# Crystals of space group P6_3/mmc: formation energy and density of states near the Fermi level

Listed below are 8 crystals of space group P6_3/mmc. For each, the formation energy and density of states near the Fermi level were calculated with PBE, using GPAW.

| crystal | formation energy (eV/atom) | DOS within 0.2 eV of the Fermi level (states/eV per atom) |
|---|---|---|
| HfNi3 | -0.5172 | 0.25 |
| ScCrC2 | -0.4227 | 0.46 |
| Mo2AlC | -0.2099 | 0.52 |
| WN | -0.1943 | 0.32 |
| LiCdSn | -0.1667 | 0.39 |
| MgCd3 | -0.0703 | 0.32 |
| Al3Ge | 0.1099 | 0.46 |
| Ga2GeC | 0.5037 | 0.22 |

Knowing the formation energy of a crystal here gives no clear hint about its density of states near the Fermi level. Among these crystals, the density of states near the Fermi level is highest for Mo2AlC (0.52 states/eV per atom). It is lowest for Ga2GeC (0.22 states/eV per atom).